Calculated entropy at 298 K, lattice parameter a and longitudinal speed of sound of 6 crystals of space group Pm-3m that contain hydrogen are collected in the table. All values were obtained with PET-OMAD-S in UPET 0.3.1.

| crystal | entropy at 298 K (J/(K·mol of atoms)) | a (Å) | longitudinal speed of sound (km/s) |
|---|---|---|---|
| K4H3Cl | 32.1 | 5.914 | 4.566 |
| K4HF3 | 32.2 | 5.356 | 4.504 |
| Ti3NbH8 | 10.4 | 4.413 | 5.714 |
| LuTi3H8 | 10.6 | 4.514 | 4.991 |
| Na4HF3 | 24.3 | 4.673 | 5.662 |
| Lu3TiH8 | 13.1 | 4.796 | 5.320 |

K4HF3 has the highest entropy at 298 K in the table, and Ti3NbH8 has the lowest entropy at 298 K. A higher entropy at 298 K is, in most cases, accompanied by a larger lattice parameter a. Compared with K4H3Cl, K4HF3 has a higher entropy at 298 K (32.2 J/(K·mol of atoms) against 32.1 J/(K·mol of atoms)) but a smaller lattice parameter a (5.356 Å against 5.914 Å), contrary to the trend. Averaged over the 3 crystals that contain titanium, the entropy at 298 K is 11.4 J/(K·mol of atoms), against 29.5 J/(K·mol of atoms) for the other crystals.